## Computed band gaps: crystals of two elements

We calculated the band gaps for 10 crystals of two elements and collected the results in the table below. The method was r2SCAN, and the program was VASP 6.6.1. As a first step, done beforehand, the crystal structures had been relaxed with r2SCAN+rVV10. The column with the mean atomic mass was taken from the formulas, not from the calculations.

| crystal | band gap (eV) | mean atomic mass (u) |
|---|---|---|
| PdSe2 (Pa-3) | 0.00 | 88.1 |
| MoS2 (R-3m) | 0.00 | 53.4 |
| GeTe2 (CdI2 type) | 0.00 | 109.3 |
| Ge3C (Imm2) | 0.00 | 57.5 |
| Si2C3 (R3m) | 0.00 | 18.4 |
| CdSe (Cmcm) | 0.32 | 95.7 |
| Se2C (Pbcn) | 2.23 | 56.7 |
| Se2C (rutile) | 2.39 | 56.7 |
| TlI (Cmcm) | 2.45 | 165.6 |
| BN (P-6m2) | 4.93 | 12.4 |

We compared Ge3C and Se2C (rutile), which had nearly the same mean atomic mass: 57.5 u and 56.7 u. Their band gap came out clearly different, at 0.00 eV and 2.39 eV. We looked for a trend between the mean atomic mass and the band gap and did not find one in this table.